**Crystals of space group P4mm: volume per atom, density of states near the Fermi level and formation energy**

For 14 crystals of space group P4mm, the volume per atom, density of states near the Fermi level and formation energy given here were computed at the r2SCAN level using the unnamed code. Unlike the other columns, the mean atomic mass is obtained from the formula rather than from the calculations.

| crystal | mean atomic mass (u) | volume per atom (Å³) | DOS within 0.2 eV of the Fermi level (states/eV per atom) | formation energy (eV/atom) |
|---|---|---|---|---|
| Cu3Sn2Bi3 | 131.87 | 22.71 | 0.46 | 0.3147 |
| TaAlCoRh | 92.44 | 13.51 | 0.59 | −0.5666 |
| TaAlCoCu | 82.60 | 13.12 | 0.57 | −0.2144 |
| NbAlRhMo | 79.69 | 15.42 | 0.81 | −0.3958 |
| ZrAlCuAg | 72.41 | 16.50 | 0.59 | −0.1921 |
| Zr2Nb2CN | 65.71 | 15.16 | 0.58 | −0.7202 |
| TiAlCoRh | 59.17 | 13.11 | 0.60 | −0.7257 |
| Al3NiRhRu | 57.27 | 12.78 | 0.26 | −0.8858 |
| Al3Ni2Cu3 | 48.62 | 12.25 | 0.38 | −0.2162 |
| ZrTiNb2N4 | 47.62 | 10.82 | 0.42 | −1.5074 |
| Nb2V2CN3 | 42.72 | 9.93 | 0.71 | −0.9683 |
| ZrTi2NbN4 | 41.99 | 10.53 | 0.40 | −1.7000 |
| Ti2Nb2CN3 | 41.95 | 10.30 | 0.41 | −1.3993 |
| TiVCN | 31.21 | 9.28 | 0.55 | −1.1846 |

The highest formation energy in the table belongs to Cu3Sn2Bi3 (0.3147 eV/atom), and the lowest to ZrTi2NbN4 (−1.7000 eV/atom). In general, the formation energy rises with the mean atomic mass, though not in every case.

A case that does not fit is the comparison of TaAlCoRh (mean atomic mass 92.44 u, formation energy −0.5666 eV/atom) with ZrAlCuAg (mean atomic mass 72.41 u, formation energy −0.1921 eV/atom), where the higher mean atomic mass is accompanied by a lower formation energy. Likewise, Zr2Nb2CN has a higher mean atomic mass than Al3Ni2Cu3 (65.71 u and 48.62 u, respectively), but a lower formation energy (−0.7202 eV/atom and −0.2162 eV/atom). The 4 crystals that contain copper have a mean formation energy of −0.0770 eV/atom, compared with −1.0054 eV/atom for the others.